### Films that contain antimony: electron affinity, minimum direct gap, mean nearest-neighbour distance and ionisation energy

The table lists the electron affinity, minimum direct gap, mean nearest-neighbour distance and ionisation energy of 6 films that contain antimony. All values were calculated with PBE+D3(BJ) in SIESTA 5.4.2.

```
crystal,crystal structure,film,electron affinity (eV),minimum direct gap (eV),mean nearest-neighbour distance (Å),ionisation energy (eV)
Ba2LaSbO6(010),C2/m,6.1 Å,1.96,2.270,2.19,4.230
AlGaSbAs(11-20),P3m1,6.3 Å,4.33,0.991,2.53,4.934
MgSiSb2(010),Pna2_1,4.5 Å,4.04,0.846,2.60,4.883
GaInSb2(11-20),P3m1,6.7 Å,4.14,1.016,2.73,4.753
AlInBiSb(11-20),R3m,4.6 Å,3.45,1.291,2.74,4.486
Ba2AgSb(110),Heusler,11.8 Å,2.14,0.520,3.50,2.324
```

In most cases, a higher ionisation energy goes with a larger electron affinity. There may be exceptions. The trend does not hold for Ba2LaSbO6(010) and Ba2AgSb(110). Ba2LaSbO6(010) has an ionisation energy of 4.230 eV and Ba2AgSb(110) one of 2.324 eV. Still, the electron affinity of Ba2LaSbO6(010) is smaller: 1.96 eV against 2.14 eV.